For 13 films with (001) faces, the table gives density of states near the Fermi level, net spin moment per atom and work function as calculated with PBEsol in the unnamed code.

| crystal | crystal structure | film | DOS within 0.2 eV of the Fermi level (states/eV per atom) | net moment per atom (μB) | work function (eV) |
|---|---|---|---|---|---|
| Fe2Ni(001) | I4/mmm | 22.2 Å | 0.845 | 1.8 | 4.8 |
| MnGaFeAs(001) | P2_1 | 4.7 Å | 0.567 | 1.2 | 4.5 |
| Y4CrNi3(001) | – | 11 Å, Cr at the surface | 0.930 | 0.5 | 3.3 |
| NbVSe4(001) | P2_1/c | 8.6 Å | 0.462 | 0.0 | 5.0 |
| FeNi3Si4(001) | – | 9 Å, Fe at the surface | 0.470 | 0.1 | 4.6 |
| SrCaVO4(001) | – | 13 Å, Ca at the surface | 0.408 | 0.1 | 2.6 |
| CrB(001) | Cmcm | 8.7 Å | 0.749 | 0.2 | 4.8 |
| Fe(001) | bcc | 8.5 Å | 1.438 | 2.5 | 4.1 |
| Co2Cu(001) | P2/m | 18.2 Å | 1.081 | 1.1 | 5.0 |
| Ni2Pt(001) | Immm | 11.6 Å | 1.663 | 0.6 | 4.7 |
| Mn2Fe3(001) | C2/m | 13.3 Å | 1.143 | 1.9 | 4.1 |
| FeCo3(001) | – | 14 Å, Fe at the surface | 1.159 | 1.9 | 4.8 |
| Mn4Fe9Pd2(001) | – | 13 Å, Pd at the surface | 1.164 | 1.7 | 4.7 |

Here the work function says little about the net spin moment per atom.